Calculations with PBEsol, run in the unnamed plane-wave code, provide the density and maximum zone-centre phonon frequency without LO shift of the 18 crystals of three elements listed below.

```
crystal	structure	density (g/cm³)	max. phonon at Γ, no LO shift (cm⁻¹)
Al4GaN5	R3m	3.86	837.53
LaNbS4	I4_1/a	4.15	415.76
TiAl4Mo	Amm2	4.60	380.10
In5BP6	Cm	4.75	581.15
Ga2PN	P3m1	4.93	564.12
Co3Ni2Si10	C2/m	5.05	412.61
Zn3Te2Se	P3m1	5.64	228.20
In4Sb3As	P-43m	5.66	191.36
Sr2CdPt	R3m	5.76	167.90
Cd4Te3Se	P-4m2	5.81	169.45
CdPtF6	R-3	6.25	599.65
ZnSnSe2	R-3m	6.42	155.05
CoNiO2	R-3m	6.68	723.67
V2Pb3O7	I4/mmm	9.26	533.85
RuWSi	half-Heusler	10.82	318.85
Zr2W3N5	P-6m2	12.40	611.32
HfAlW	P-6m2	12.46	235.32
HfW2N	Cmmm	16.20	617.94
```

The density ranges from 3.86 g/cm³ for Al4GaN5 to 16.20 g/cm³ for HfW2N. Knowing the density of a crystal in the table gives little indication of its maximum zone-centre phonon frequency without LO shift. For Zr2W3N5 the density is 12.40 g/cm³ and for HfAlW it is 12.46 g/cm³, nearly the same value, but the maximum zone-centre phonon frequency without LO shift is 611.32 cm⁻¹ for the former and 235.32 cm⁻¹ for the latter. Splitting the table into the 4 crystals that contain tungsten and the remainder gives mean densities of 12.97 g/cm³ and 5.63 g/cm³, respectively.